### Computed band gap and effective electron mass for crystals of three elements

The band gap and effective electron mass of 14 crystals of three elements were computed with PBE+D3 in CP2K 2026.2. The table collects the results. Structural relaxation had been done with PBE+D3(BJ) before these calculations.

```
crystal    structure  band gap (eV)  electron mass (mₑ)
CdSn3O4         P4mm           0.40                0.93
ZnI2O6            P3           2.76                0.76
As4P3Cl3          Pc           0.71                0.51
CdPb3O4         P4mm           1.33                0.48
Al3Ga5Se8       P3m1           1.00                0.48
Ag2SO4          Fddd           1.18                0.46
ZnSnO2          P4mm           0.72                0.43
SbSBr           Pnma           1.60                0.36
ZnSn2O3       P2_1/m           0.85                0.34
Sn4Se7S           Pm           0.39                0.28
Sn3Se5S         P3m1           0.42                0.27
ZnCdBr4         C2/m           2.81                0.26
Rb5PCl2       P4/mmm           0.41                0.24
Sb4Te3S3          Cm           0.53                0.23
```

Of all entries, CdSn3O4 has the largest effective electron mass (0.93 mₑ). Sb4Te3S3 has the smallest (0.23 mₑ). No clear relation between the band gap and the effective electron mass is apparent in these data. Although ZnI2O6 and ZnCdBr4 have similar band gaps, 2.76 eV and 2.81 eV, their effective electron masses of 0.76 mₑ and 0.26 mₑ are clearly different.